Change in volume per atom, maximum gap near the Fermi level and distance to the site's neighbours for point defects in crystals that contain niobium

For 11 point defects in crystals that contain niobium, the change in volume per atom, maximum gap near the Fermi level and distance to the site's neighbours were calculated in the unnamed plane-wave code at the PBEsol level and are listed in the table.

| crystal | crystal structure | defect | change in volume (%) | max. gap near the Fermi level (eV) | mean distance to neighbours (Å) |
|---|---|---|---|---|---|
| NbInO4 | P2/c | Si-doped, cell of 24 atoms | -5.676 | 3.08 | 1.86 |
| Ba2LaNbO6 | C2/m | Sc-doped, cell of 40 atoms | -2.522 | 2.93 | 2.16 |
| YNbO4 | P2/c | Zr-doped, cell of 24 atoms | -2.478 | 3.27 | 2.22 |
| Ca2Nb2O7 | Fd-3m | Mo-doped, cell of 44 atoms | -0.376 | 1.11 | 1.94 |
| TaNbV2O10 | Pm | 5% N | 0.085 | 0.98 | 1.65 |
| NbVO5 | Cc | 10% N | 0.996 | 0.69 | 1.83 |
| Li2NbBiO6 | R3 | Pb-doped, cell of 70 atoms | 2.285 | 0.62 | 2.26 |
| K2NbSbO6 | Pmm2 | Ba-doped, cell of 40 atoms | 2.759 | 0.38 | 2.81 |
| LiNbO3 | R-3 | S-doped, cell of 40 atoms | 3.582 | 2.84 | 2.39 |
| NaLiNb2O6 | R3 | Cl-doped, cell of 40 atoms | 3.623 | 2.99 | 2.37 |
| Li3NbS4 | P-43m | 16.7% Ga | 5.415 | 1.81 | 2.64 |

Ba-doped K2NbSbO6 has the largest distance to the site's neighbours, at 2.81 Å. TaNbV2O10 with 5% N has the smallest, at 1.65 Å. Crystals with a larger distance to the site's neighbours mostly have a larger change in volume per atom as well. The tendency does not hold for Sc-doped Ba2LaNbO6 and TaNbV2O10 with 5% N. With a distance to the site's neighbours of 2.16 Å against 1.65 Å, Sc-doped Ba2LaNbO6 still has a change in volume per atom of -2.522 %, which is smaller than the 0.085 % of TaNbV2O10 with 5% N. The distance to the site's neighbours hardly separates Zr-doped YNbO4 (2.22 Å) from Pb-doped Li2NbBiO6 (2.26 Å). The change in volume per atom does, at -2.478 % against 2.285 %.